## Sheets that contain sulfur: minimum direct gap and mean nearest-neighbour distance

The table lists the minimum direct gap and mean nearest-neighbour distance of 14 sheets that contain sulfur, calculated with optB88-vdW in CP2K 2026.2.

| crystal | form | minimum direct gap (eV) | mean nearest-neighbour distance (Å) |
|---|---|---|---|
| Al2SeS | 2 layers | 2.601 | 2.40 |
| CdSnSb2S6 | single layer | 1.306 | 2.49 |
| W2Se3S | single layer | 1.572 | 2.49 |
| HfS2 | 4 layers | 1.967 | 2.55 |
| InS | parallel, S over In | 1.162 | 2.56 |
| Ge5Sn3Se5S3 | single layer | 1.264 | 2.59 |
| SnS2 | 2 layers | 1.645 | 2.63 |
| Hf3Te2Se3S | single layer | 0.296 | 2.68 |
| SnSeS | single layer | 1.312 | 2.68 |
| Sb2S3 | 2 layers | 0.543 | 2.76 |
| Bi5SbS9 | single layer | 1.159 | 2.78 |
| Sb2As2Te5S | single layer | 0.530 | 2.84 |
| In2Sb2Te5S | single layer | 0.579 | 2.87 |
| Bi2Sb2Te5S | single layer | 1.107 | 2.99 |

As a rule, the mean nearest-neighbour distance is smaller where the minimum direct gap is larger. Compare Bi2Sb2Te5S with Hf3Te2Se3S: the minimum direct gap is 1.107 eV for Bi2Sb2Te5S and 0.296 eV for Hf3Te2Se3S, while the mean nearest-neighbour distance is 2.99 Å and 2.68 Å. So the crystal with the larger minimum direct gap here has the larger mean nearest-neighbour distance. Another exception comes from SnS2 and CdSnSb2S6. The minimum direct gap of SnS2 is larger (1.645 eV versus 1.306 eV), yet SnS2 has a larger mean nearest-neighbour distance than CdSnSb2S6, with 2.63 Å compared with 2.49 Å. The mean minimum direct gap is 0.628 eV among the 4 crystals that contain tellurium, compared with 1.453 eV among the others.